**Crystals that contain magnesium: volume per atom and density**

This table contains volume per atom and density of 13 crystals that contain magnesium. The values come from revPBE calculations run in ABINIT. The mean atomic mass follows directly from the composition and is not a calculation result.

| crystal | structure | volume per atom (Å³) | mean atomic mass (u) | density (g/cm³) |
|---|---|---|---|---|
| MgSiN2 | P3m1 | 11.258 | 20 | 3.0 |
| MgO | rock salt | 9.859 | 20 | 3.4 |
| MgS | rock salt | 18.285 | 28 | 2.6 |
| MgGeN2 | P3m1 | 12.566 | 31 | 4.1 |
| MgSnN2 | P3m1 | 14.766 | 43 | 4.8 |
| Mg3As2 | P-3m1 | 22.240 | 45 | 3.3 |
| MgSe | rock salt | 21.367 | 52 | 4.0 |
| LuMg3 | Cu3Au type | 25.040 | 62 | 4.1 |
| Mg3Sb2 | P-3m1 | 27.282 | 63 | 3.9 |
| MgPd | CsCl type | 16.653 | 65 | 6.5 |
| MgAg | CsCl type | 19.146 | 66 | 5.7 |
| Mg3Bi2 | P-3m1 | 29.411 | 98 | 5.5 |
| MgAu | CsCl type | 18.514 | 111 | 9.9 |

A higher density mostly goes with a higher mean atomic mass in this table. Compared with Mg3Sb2, MgSnN2 has a higher density (4.8 g/cm³ against 3.9 g/cm³) but a lower mean atomic mass (43 u against 63 u), contrary to the tendency.

Mg3Sb2 has the heavier atoms, yet it is the less dense of the two. The reason is the space they occupy: the volume per atom is 27.282 Å³ for Mg3Sb2 against 14.766 Å³ for MgSnN2, and density is mean atomic mass divided by volume per atom. MgAu has the highest density, at 9.9 g/cm³. MgS has the lowest, at 2.6 g/cm³.